**Calculated gap between filled and empty levels and maximum atomic spin moment across point defects in crystals that contain fluorine**

The table below collects the calculated gap between filled and empty levels and maximum atomic spin moment of 12 point defects in crystals that contain fluorine, obtained with HSE06@PBE in GPAW. Prior to the calculations, PBE was used to relax the crystal structures.

| crystal | crystal structure | defect | gap between filled and empty levels (eV) | max. spin moment of an atom (μB) |
|---|---|---|---|---|
| LiBiF6 | R-3 | Li interstitial, cell of 33 atoms | 1.1 | 0.201 |
| CaF2 | Pnma | In-doped, cell of 24 atoms | 1.2 | 0.334 |
| SnF2 | P4_12_12 | Ga-doped, cell of 24 atoms | 1.7 | 0.342 |
| Y2P3H6F3 | P321 | H vacancy, cell of 41 atoms | 1.8 | 0.278 |
| CsBe2BO3F2 | R32 | Ge-doped, cell of 36 atoms | 2.2 | 0.192 |
| KAuF4 | I4/mcm | F interstitial, cell of 25 atoms | 2.3 | 0.370 |
| CsCdF3 | R-3m | 25% Au, +3% biaxial strain in the (111) plane | 2.4 | 0.601 |
| KNaBr2F8 | I422 | Li interstitial, cell of 25 atoms | 2.4 | 0.392 |
| BaPdF4 | I4/mcm | H interstitial, cell of 25 atoms | 2.5 | 0.823 |
| BeF2 | P3_121 | Be vacancy, cell of 26 atoms | 2.7 | 0.378 |
| BaMgCl2F2 | Cm | O-doped, cell of 24 atoms | 3.6 | 0.444 |
| LiAsF6 | R-3 | Ru-doped, cell of 32 atoms | 3.8 | 2.104 |

In general, a larger maximum atomic spin moment goes together with a larger gap between filled and empty levels, though not in every case. One exception is In-doped CaF2: its maximum atomic spin moment is larger than that of Ge-doped CsBe2BO3F2 (0.334 μB against 0.192 μB), yet its gap between filled and empty levels, 1.2 eV, is smaller than that of Ge-doped CsBe2BO3F2, 2.2 eV. At the top of the range in maximum atomic spin moment stands Ru-doped LiAsF6 with 2.104 μB, while Ge-doped CsBe2BO3F2, with 0.192 μB, sits at the bottom.